Crystals that contain manganese: volume per atom and formation energy

All values in the table are calculated results: the volume per atom and formation energy of 8 crystals that contain manganese, obtained with SevenNet-l3i5 in SevenNet 0.13.0.

| crystal | volume per atom (Å³) | formation energy (eV/atom) |
|---|---|---|
| BaCaMn2Bi4 (P4mm) | 30.013 | -0.295 |
| Ti2MnCo (P4/mmm) | 13.169 | -0.464 |
| Mn2SiGe (P2_1) | 12.445 | -0.310 |
| MnAlNi (P6_3/mmc) | 12.265 | -0.426 |
| Mn3SnC (Pm-3m) | 11.776 | -0.088 |
| MnFe (CsCl type) | 11.066 | 0.076 |
| MnNi (R-3m) | 10.866 | 0.063 |
| Mn2CoNi (P2/m) | 10.550 | 0.051 |

Looking at the volume per atom, the two ends are BaCaMn2Bi4 (30.013 Å³) and Mn2CoNi (10.550 Å³). Most of the time, the crystals whose formation energy is higher are the ones whose volume per atom is smaller. This does not hold for BaCaMn2Bi4 and MnAlNi, though: the formation energy of BaCaMn2Bi4 is higher (-0.295 eV/atom compared with -0.426 eV/atom), yet its volume per atom is larger than that of MnAlNi (30.013 Å³ compared with 12.265 Å³).